## Data memo: Debye temperature and lattice parameter a of crystals of space group P31m that contain selenium

Scope: 11 crystals of space group P31m that contain selenium. Quantities: Debye temperature and lattice parameter a. Method: PET-OMat-S, run in UPET 0.3.1.

| crystal | elastic Debye temperature (K) | a (Å) |
|---|---|---|
| Hg3SeS2 | 158.1 | 7.4599 |
| Cd6Te3SeS2 | 168.6 | 7.7401 |
| Mg5CdTe5Se | 187.8 | 7.9061 |
| Cd6TeSe2S3 | 188.9 | 7.5224 |
| Zn3Hg3TeSe3S2 | 195.7 | 7.2996 |
| Mg6Te5Se | 197.0 | 7.8850 |
| Cd5HgSeS5 | 199.6 | 7.3501 |
| Cd12TeSe2S9 | 203.9 | 7.3967 |
| Zn3Cd3TeSe3S2 | 221.6 | 7.2726 |
| ZnCd5SeS5 | 226.6 | 7.2227 |
| Zn6Te3SeS2 | 240.2 | 7.1873 |

The lattice parameter a is largest for Mg5CdTe5Se, at 7.9061 Å, and smallest for Zn6Te3SeS2, at 7.1873 Å. The Debye temperature and the lattice parameter a tend to move in opposite directions. Where the Debye temperature is higher, the lattice parameter a is mostly smaller. The tendency does not hold for Mg6Te5Se and Hg3SeS2. Although Mg6Te5Se has the higher Debye temperature, 197.0 K against 158.1 K, its lattice parameter a of 7.8850 Å is larger than the 7.4599 Å of Hg3SeS2. The 4 crystals that contain zinc have a mean lattice parameter a of 7.2455 Å. The others average 7.6086 Å.

These calculations do not show whether all of these crystals can be made. Some exist only on paper.